### Densities across crystals of space group P-3m1

The densities below are computed values. We got them with PBE in GPAW, for 12 crystals of space group P-3m1. One column doesn't come from the calculations: the mean atomic mass. You get that from the formula.

```
crystal     mean atomic mass (u)  density (g/cm³)
Lu2ScTl9                     186            11.78
Ag2Bi3                       169             9.97
HfVAlC                        67             7.67
Zn3Te2Se                      88             6.58
LiCu3Sn2                      72             6.46
Zr8Al2C3N3                    54             6.09
Ni2Si3                        40             5.18
K2PtC2                        59             4.05
Rb3Cr2AgO8                    43             3.91
SrAl2Ga2                      56             3.77
Si3Ge                         39             3.06
K3BrCl2                       45             2.51
```

Put the density next to the mean atomic mass. Mostly, when one goes up, so does the other. But look at Ni2Si3 and SrAl2Ga2. Ni2Si3 has the higher density, 5.18 g/cm³ against 3.77 g/cm³. Yet its mean atomic mass is lower: 40 u against 56 u.

Look at the volume per atom. For SrAl2Ga2 it is 24.8 Å³. For Ni2Si3 it is 12.9 Å³. Density is mean atomic mass over volume per atom. So SrAl2Ga2 ends up less dense, even with the heavier atoms. Another exception is Zr8Al2C3N3 and K2PtC2. Of the two, Zr8Al2C3N3 has the higher density, 6.09 g/cm³ to 4.05 g/cm³. Yet the mean atomic mass of Zr8Al2C3N3 is lower, 54 u to 59 u. Here is the reason K2PtC2 loses to Zr8Al2C3N3 in density. Its atoms spread out more, 24.3 Å³ versus 14.7 Å³ per atom. The atoms are heavier, yes. But the volume term wins. Which crystal has the highest density? That's Lu2ScTl9, at 11.78 g/cm³. The lowest belongs to K3BrCl2, at 2.51 g/cm³.